Calculated defect formation energy and outward shift of the neighbours of point defects in crystals that contain indium

The table below lists the defect formation energy and outward shift of the neighbours of 13 point defects in crystals that contain indium, and every value in it was calculated with PBEsol in the unnamed code.

```
crystal       crystal structure                                                       defect  defect formation energy (eV)  mean outward shift of neighbours (Å)
Al4GaInAs2P4                 C2                          Al-on-Ga antisite, cell of 48 atoms                         -0.34                                 0.002
In3Cu8Ag                    R3m  In vacancy (next to 1 Ag, 12 Cu and 3 In), cell of 35 atoms                          1.21                                -0.054
GaInS2                   Pmn2_1          S vacancy (next to 1 Ga and 2 In), cell of 31 atoms                          2.23                                -0.335
In6As5P                    P3m1                   As vacancy (site 2 of 5), cell of 35 atoms                          2.45                                -0.325
LiInTe2                   I-42d                          Te-on-In antisite, cell of 32 atoms                          2.41                                 0.266
Al2Ga2In3Sb7                R3m                   In vacancy (site 2 of 3), cell of 41 atoms                          1.83                                -0.518
AlIn3N4                   P-43m                          Al-on-In antisite, cell of 32 atoms                         -2.60                                -0.207
MgIn7                     Fm-3m          Mg-on-In antisite (next to 12 In), cell of 32 atoms                         -0.33                                -0.032
Zn2InCuSe4                I-42m                                 Se vacancy, cell of 31 atoms                          2.57                                 0.016
AlIn3S6                      R3                    S vacancy (site 1 of 2), cell of 29 atoms                          2.15                                -0.066
ScInN2                       Cm                    N vacancy (site 3 of 6), cell of 35 atoms                          2.42                                -0.077
Ga2In4As3P3                  Cm            Ga-on-In antisite (site 4 of 4), cell of 36 atoms                         -0.35                                -0.140
Li2In2SeS3                   C2                                 Se vacancy, cell of 47 atoms                          1.97                                -0.120
```

Reading down the column, we find that the outward shift of the neighbours is largest for the Te-on-In antisite in LiInTe2, at 0.266 Å, and smallest for the In vacancy in Al2Ga2In3Sb7, at -0.518 Å. Knowing the outward shift of the neighbours of a crystal in this table does not tell us much about its defect formation energy, since the two show no clear relation here. Averaged over the 4 crystals that contain gallium, the outward shift of the neighbours is -0.248 Å. For all the other crystals, the average is -0.067 Å.

In this example the defects carry no charge, and their energies are for atoms exchanged with the pure elements.